This table gathers calculated values of the surface energy, work function and mean nearest-neighbour distance for 10 films with (010) faces. All of them come from PBE calculations run in the unnamed code.

```
crystal          crystal structure    film  surface energy (J/m²)  work function (eV)  mean nearest-neighbour distance (Å)
TiRuO4(010)                   Cmmm   6.7 Å                    0.5                5.76                                 1.89
GaInN2(010)                   R-3m   9.5 Å                    1.1                4.70                                 2.04
Nb2CN(010)                    C2/m   7.9 Å                    2.6                3.65                                 2.12
Hf2CN(010)                    C2/m   6.5 Å                    3.2                3.39                                 2.15
ZrHfNbN3(010)                 Imm2   9.0 Å                    1.4                2.46                                 2.20
Si2Ge3Sn2C(010)                 Cm   3.9 Å                    0.4                4.51                                 2.23
Cu2GeSe3(010)                 Imm2  11.9 Å                    0.2                4.77                                 2.37
MnCuAs(010)                   Pnma   7.4 Å                    0.8                4.33                                 2.43
TiVSi4(010)                   Amm2   5.2 Å                    1.9                4.51                                 2.48
Cu3AuSn4(010)                 C2/m   6.4 Å                    0.8                4.33                                 2.64
```

Comparing the columns shows that a lower surface energy mostly accompanies a larger work function, even if the pattern has exceptions. A counterexample appears with Nb2CN(010) and ZrHfNbN3(010): with 3.65 eV against 2.46 eV, Nb2CN(010) has the larger work function, and still its surface energy is higher, at 2.6 J/m² compared with 1.4 J/m². The tendency is broken by TiVSi4(010) and MnCuAs(010) as well, since TiVSi4(010) has the larger work function (4.51 eV against 4.33 eV) while its surface energy, 1.9 J/m², is higher than the 0.8 J/m² of MnCuAs(010). Looking at the work function column, TiRuO4(010) stands at the top with 5.76 eV, whereas ZrHfNbN3(010), at 2.46 eV, has the smallest work function of the table. A mean work function of 3.55 eV is found for the 4 crystals that contain nitrogen, and one of 4.70 eV for the remaining crystals.